The values below are density and lattice parameter a of 10 crystals of space group P6_3mc that contain carbon, computed with PET-OMat-S+D3(BJ) as implemented in UPET. Mean atomic masses are taken from the formulas, while all other values are calculated.

| crystal | density (g/cm³) | a (Å) | mean atomic mass (u) |
|---|---|---|---|
| TiSiC2 | 3.57 | 3.21 | 25.0 |
| GeC | 5.89 | 3.23 | 42.3 |
| TiGeC2 | 4.77 | 3.26 | 36.1 |
| VGaC2 | 5.02 | 3.28 | 36.2 |
| SiSnC2 | 5.42 | 3.32 | 42.7 |
| HfSiC2 | 7.34 | 3.34 | 57.6 |
| VBiC2 | 7.26 | 3.38 | 71.0 |
| VInC2 | 5.71 | 3.42 | 47.4 |
| TaInC2 | 8.69 | 3.55 | 79.9 |
| NbInC2 | 6.27 | 3.56 | 57.9 |

Most crystals with a higher mean atomic mass also show a larger lattice parameter a, although the pattern is not strict. The tendency does not hold for GeC and TiGeC2. With 42.3 u against 36.1 u, GeC leads in mean atomic mass, while its lattice parameter a of 3.23 Å is smaller than the 3.26 Å of TiGeC2.